## The density, maximum zone-centre phonon frequency without LO shift, volume per atom and band gap of crystals of three elements

Here we look at 8 crystals of three elements. For each one, the table gives the density, maximum zone-centre phonon frequency without LO shift, volume per atom and band gap, calculated with PBEsol using Quantum ESPRESSO 7.5.

| crystal | structure | density (g/cm³) | max. phonon at Γ, no LO shift (cm⁻¹) | volume per atom (Å³) | band gap (eV) |
|---|---|---|---|---|---|
| Al4GaP5 | Imm2 | 2.7 | 448 | 20.4 | 1.45 |
| CsBrO3 | R3m | 4.4 | 778 | 19.7 | 3.87 |
| Zr4As4C | I4/mmm | 4.8 | 371 | 25.8 | 0.00 |
| CsAuTe | Pmma | 6.6 | 204 | 38.3 | 0.99 |
| TaAlO4 | Cmmm | 7.3 | 843 | 10.4 | 1.87 |
| Pb2TeSe | R-3m | 8.4 | 123 | 30.7 | 0.40 |
| InAu2N | P4/mmm | 9.8 | 523 | 22.2 | 0.00 |
| TaNbNi2 | P4/mmm | 11.8 | 235 | 13.8 | 0.00 |

Of all the crystals in the table, TaAlO4 has the highest maximum zone-centre phonon frequency without LO shift, 843 cm⁻¹, and Pb2TeSe has the lowest, 123 cm⁻¹. The maximum zone-centre phonon frequency without LO shift and the volume per atom tend to move in opposite directions: where the maximum zone-centre phonon frequency without LO shift is higher, the volume per atom is mostly smaller. InAu2N and TaNbNi2 go against this. With 523 cm⁻¹, InAu2N has the higher maximum zone-centre phonon frequency without LO shift (for TaNbNi2 it is 235 cm⁻¹), but the volume per atom of InAu2N, 22.2 Å³, is larger than that of TaNbNi2, 13.8 Å³.